Reading a table of band gaps for crystals that contain nitrogen

We calculated the band gaps of 13 crystals that contain nitrogen with PBE0, running the calculations in VASP. The table gathers the results. Before these calculations, the crystal structures had been relaxed with a different method, r2SCAN. One column needs no calculation at all: the mean atomic mass comes straight from the formula.

```
crystal	structure	band gap (eV)	mean atomic mass (u)
NaCNO	R3m	6.7	16
YSc2Al2N5	C2/m	2.6	30
InBN2	P3m1	2.7	38
YScC3N6	Cm	4.0	23
YScAlN3	Amm2	2.2	34
Sc6AlInN8	C2/m	2.4	33
Sc3Al2InN6	P1	3.3	32
MnSiN2	Pna2_1	4.7	28
ScAl3N4	Cm	5.8	23
YSc4N5	C2/m	1.6	34
Sc4AlIn3N8	Pm	3.0	41
Sc3Al2InN6	Cm	3.1	32
YSc4Al4GaN10	C2	2.9	29
```

Scanning the band gap column, you will find the largest value for NaCNO, at 6.7 eV, and the smallest for YSc4N5, at 1.6 eV. In this table, mean atomic mass and band gap tend to pull against each other, with a higher mean atomic mass in most cases pairing with a smaller band gap. The trend breaks for Sc4AlIn3N8 and Sc6AlInN8: Sc4AlIn3N8 has a higher mean atomic mass (41 u, against 33 u for Sc6AlInN8), but the band gap of Sc4AlIn3N8 is larger, at 3.0 eV against 2.4 eV. Sc3Al2InN6 (P1) and YSc4Al4GaN10 break the trend as well: Sc3Al2InN6 (P1) has the higher mean atomic mass (32 u against 29 u), yet its band gap of 3.3 eV is larger than the 2.9 eV of YSc4Al4GaN10. Splitting the table helps here. Crystals that contain scandium, 10 in all, average 3.1 eV in band gap, and the rest average 4.7 eV.

These calculations do not settle whether all of the crystals can be made. Some of them have so far only been studied on paper.